Using PySCF with PBE, band gaps were computed for 12 crystals of two elements, and these values make up the table below. The crystal structures used here had previously been relaxed with LDA. Mean atomic masses need no calculation of this kind, since they follow from the formula.

| crystal | structure | mean atomic mass (u) | band gap (eV) |
|---|---|---|---|
| K2O | antifluorite | 31.40 | 2.57 |
| K2S | antifluorite | 36.75 | 2.72 |
| Y2O3 | P-3m1 | 45.16 | 4.27 |
| SnS2 | I-42d | 60.94 | 1.72 |
| La2O3 | P-3m1 | 65.16 | 3.84 |
| MgTe | zinc blende | 75.95 | 2.12 |
| GdN | rock salt | 85.63 | 0.00 |
| InPd3 | Cu3Au type | 108.52 | 0.00 |
| DyAs | rock salt | 118.71 | 0.00 |
| GdSb | rock salt | 139.50 | 0.00 |
| PbSe | rock salt | 143.09 | 0.21 |
| W3Mo | Cmmm | 161.87 | 0.00 |

Mean atomic mass and band gap tend to move in opposite directions here, a higher mean atomic mass mostly coming with a smaller band gap. PbSe runs against this trend. Its mean atomic mass is higher than that of GdN (143.09 u against 85.63 u), yet its band gap is larger (0.21 eV against 0.00 eV).

Turning to Y2O3 and K2O, we meet another exception. The mean atomic mass is higher for Y2O3 (45.16 u) than for K2O (31.40 u), yet the band gap of Y2O3 is larger, at 4.27 eV compared with 2.57 eV for K2O. Splitting the table helps. For the 3 crystals that contain oxygen, the mean band gap is 3.56 eV, and for the remaining ones it is 0.75 eV.